The following table collects the calculated density and band gap of 8 crystals of space group P2_1. The calculations were carried out in the unnamed code at the PBE level. Mean atomic masses are included for reference. They are fixed by the formula and are not calculated quantities.

| crystal | density (g/cm³) | mean atomic mass (u) | band gap (eV) |
|---|---|---|---|
| BeH2 | 0.7 | 3.68 | 5.78 |
| MgO | 2.7 | 20.15 | 3.36 |
| Sc2NF3 | 3.2 | 26.82 | 3.03 |
| C | 3.5 | 12.01 | 4.52 |
| BeCdS4 | 3.6 | 41.61 | 1.73 |
| Bi2Te2O | 7.7 | 137.83 | 0.89 |
| HfO2 | 9.7 | 70.16 | 3.93 |
| Hf2O3 | 10.1 | 81.00 | 0.00 |

Of all crystals listed, Hf2O3 has the highest density (10.1 g/cm³) and BeH2 the lowest (0.7 g/cm³). A higher mean atomic mass goes, as a rule, with a higher density. An exception is MgO compared with C. Although MgO has the higher mean atomic mass, 20.15 u against 12.01 u, its density of 2.7 g/cm³ is lower than the 3.5 g/cm³ of C. Comparing MgO with C, the heavier atoms of MgO would raise its density, but its volume per atom of 12.2 Å³, compared with 5.7 Å³, lowers it by more. The lower density of MgO results from this alone. The mean density is 7.5 g/cm³ over the 4 crystals that contain oxygen and 2.8 g/cm³ over the remaining ones.